In VASP 6.6.1, with PBEsol, the effective electron mass, volume per atom, effective hole mass and band gap were calculated for 8 crystals that contain zinc, and the table reports the results.

```
crystal              electron mass (mₑ)  volume per atom (Å³)  hole mass (mₑ)  band gap (eV)
Mg2Zn2OF6 (Pmmn)                   0.45                 10.64           2.801           3.68
Mg5Zn2O7 (Immm)                    0.31                  9.46           1.561           2.49
Sc4ZnCdO8 (F-43m)                  0.38                 12.38           0.910           2.98
Zn3Al3AsP2S3 (Cm)                  0.19                 20.24           0.331           1.70
Li4Mg3ZnAs4 (P-43m)                0.31                 18.82           0.229           1.18
ZnCdHgS3 (Imm2)                    0.08                 23.03           0.199           0.60
Mg2ZnHg2Te5 (Cm)                   0.07                 32.67           0.171           0.67
Zn4Cd4Te5Se3 (Pm)                  0.06                 28.67           0.164           0.53
```

The volume per atom and the effective hole mass tend to move in opposite directions: crystals with a larger volume per atom mostly show a smaller effective hole mass. An exception is Mg2Zn2OF6 against Mg5Zn2O7: Mg2Zn2OF6 has the larger volume per atom of the two (10.64 Å³ against 9.46 Å³), yet its effective hole mass of 2.801 mₑ is larger than that of Mg5Zn2O7 (1.561 mₑ).